Worked example: ionisation energy, electron affinity and band gap for films with (11-20) faces

The ionisation energy, electron affinity and band gap of 15 films with (11-20) faces are given below. These values come from calculations with HSEsol in the unnamed plane-wave code. Before these calculations, all structures had been relaxed with PBEsol.

| crystal | crystal structure | film | ionisation energy (eV) | electron affinity (eV) | band gap (eV) |
|---|---|---|---|---|---|
| YAlO3(11-20) | R-3c | 10.5 Å | 7.64 | 1.98 | 5.660 |
| Mg2Zn3S5(11-20) | R3m | 7.7 Å | 6.93 | 3.03 | 3.901 |
| Mg2Zn2CdS5(11-20) | R3m | 3.9 Å | 6.83 | 3.24 | 3.591 |
| CuScO2(11-20) | P6_3/mmc | 6.4 Å | 5.02 | 1.53 | 3.483 |
| MgZn3O4(11-20) | R3m | 4.8 Å | 6.73 | 3.34 | 3.396 |
| Zn3Hg2S5(11-20) | R3m | 5.9 Å | 6.58 | 3.86 | 2.720 |
| Mg3ZnO4(11-20) | R-3m | 4.5 Å | 5.15 | 3.05 | 2.102 |
| Pb5TeSeS3(11-20) | R3m | 4.3 Å | 5.15 | 3.06 | 2.084 |
| GaAlP2(11-20) | R3m | 11.6 Å | 6.04 | 4.27 | 1.769 |
| Ga2In3As2P3(11-20) | R3m | 8.2 Å | 5.54 | 3.79 | 1.749 |
| InAgO2(11-20) | R-3m | 6.6 Å | 5.94 | 4.19 | 1.745 |
| Al4SbAsP2(11-20) | R3m | 8.0 Å | 5.61 | 4.18 | 1.435 |
| In2TlP3(11-20) | P3m1 | 6.3 Å | 5.52 | 4.39 | 1.136 |
| Al3InSb3As(11-20) | R3m | 17.3 Å | 5.06 | 4.16 | 0.901 |
| Al2TeC(11-20) | R3m | 5.4 Å | 4.80 | 4.03 | 0.767 |

Look at the column for the ionisation energy. Its largest entry, 7.64 eV, is that of YAlO3(11-20). Its smallest entry, 4.80 eV, is that of Al2TeC(11-20). There is a general trend between the ionisation energy and the band gap. It is not strict, but a higher ionisation energy mostly means a larger band gap.

InAgO2(11-20) and CuScO2(11-20) run against this tendency. Although InAgO2(11-20) has the higher ionisation energy (5.94 eV, compared with 5.02 eV for CuScO2(11-20)), its band gap of 1.745 eV is smaller than the 3.483 eV of CuScO2(11-20). Likewise, Al4SbAsP2(11-20) does not follow the tendency when set beside Mg3ZnO4(11-20). Its ionisation energy of 5.61 eV is higher than the 5.15 eV of Mg3ZnO4(11-20). Its band gap of 1.435 eV is nevertheless smaller than the 2.102 eV of Mg3ZnO4(11-20). For CuScO2(11-20) and Al3InSb3As(11-20), the ionisation energy is almost the same, at 5.02 eV and 5.06 eV. The band gap is clearly different. It is 3.483 eV for CuScO2(11-20) and 0.901 eV for Al3InSb3As(11-20).